## Calculated values: Poisson's ratio, elastic constant C44, mean nearest-neighbour distance and longitudinal speed of sound of crystals of three elements

Below, 10 crystals of three elements with their Poisson's ratio, elastic constant C44, mean nearest-neighbour distance and longitudinal speed of sound, each value calculated at the PET-OMat-S level in UPET.

| crystal | structure | Poisson's ratio | C44 (GPa) | mean nearest-neighbour distance (Å) | longitudinal speed of sound (km/s) |
|---|---|---|---|---|---|
| Hg3Te2S | P3m1 | 0.34 | 12 | 2.738 | 2.71 |
| MgSiAs2 | I-42d | 0.28 | 42 | 2.449 | 5.26 |
| VMoN2 | P-6m2 | 0.26 | 172 | 2.113 | 8.88 |
| CoNiTe2 | R-3m | 0.40 | 45 | 2.628 | 3.64 |
| Al2Co2Cu | R3m | 0.31 | 63 | 2.498 | 5.76 |
| RbBiO3 | cubic perovskite | 0.19 | 50 | 2.349 | 4.91 |
| TiAl3Co | P3m1 | 0.29 | 61 | 2.538 | 6.76 |
| Al3Ni2Rh | P4/mmm | 0.30 | 114 | 2.522 | 6.40 |
| Al2InAs3 | P3m1 | 0.26 | 30 | 2.507 | 4.93 |
| TiTaW2 | P4mm | 0.37 | 58 | 2.761 | 4.31 |

Mean nearest-neighbour distance ranges from 2.113 Å for VMoN2 to 2.761 Å for TiTaW2. In most cases, the crystal with the higher Poisson's ratio also has the larger mean nearest-neighbour distance. The tendency breaks for Al2Co2Cu and TiAl3Co. Although the Poisson's ratio of Al2Co2Cu (0.31) is higher than that of TiAl3Co (0.29), the mean nearest-neighbour distance of Al2Co2Cu (2.498 Å) is smaller than that of TiAl3Co (2.538 Å).